### Computed transverse speed of sound, Poisson's ratio, elastic constant C13 and elastic constant C44 for selected crystals that contain carbon

The values in the table were not taken from experiment but calculated with PBEsol in the unnamed plane-wave code: they gave the transverse speed of sound, Poisson's ratio, elastic constant C13 and elastic constant C44 of 15 crystals that contain carbon.

| crystal | transverse speed of sound (km/s) | Poisson's ratio | C13 (GPa) | C44 (GPa) |
|---|---|---|---|---|
| VWC2 (P-4m2) | 2.5 | 0.390 | 195.9 | 51 |
| Si3Ge2SnC2 (P3m1) | 3.7 | 0.254 | 52.6 | 58 |
| Zr3Mo3C2N4 (P-3m1) | 3.6 | 0.337 | 188.3 | 59 |
| TaMo2SiC4 (P3m1) | 2.8 | 0.379 | 167.2 | 68 |
| Sc2GaC2 (I4/mmm) | 4.5 | 0.218 | 56.9 | 74 |
| TaRuWC (P-6m2) | 3.0 | 0.307 | 199.6 | 102 |
| Ti3GaC2 (P6_3/mmc) | 5.0 | 0.191 | 79.8 | 128 |
| TiTa2CN2 (P-6m2) | 3.9 | 0.254 | 116.4 | 135 |
| Nb5C2N3 (P-6m2) | 4.8 | 0.250 | 129.6 | 159 |
| HfTi3CN3 (P4mm) | 5.0 | 0.218 | 116.6 | 163 |
| TiTa2NbC4 (I-4m2) | 4.6 | 0.213 | 123.0 | 190 |
| Zr2Mo2SiC3 (P6_3mc) | 4.5 | 0.248 | 169.0 | 193 |
| Zr2VCN2 (P3m1) | 4.9 | 0.240 | 184.6 | 195 |
| ZrHf2C2N (P-3m1) | 4.2 | 0.197 | 131.2 | 200 |
| TaW2C3 (P-6m2) | 3.9 | 0.236 | 171.0 | 232 |

Crystals with a higher transverse speed of sound mostly had a lower Poisson's ratio, though the tendency was not strict. For Zr2VCN2 compared with ZrHf2C2N, the tendency was reversed. The transverse speed of sound was 4.9 km/s against 4.2 km/s, while the Poisson's ratio was 0.240 against 0.197, so Zr2VCN2 had the higher transverse speed of sound and still the higher Poisson's ratio. Reading down the column, we found the highest Poisson's ratio for VWC2 (0.390) and the lowest Poisson's ratio for Ti3GaC2 (0.191).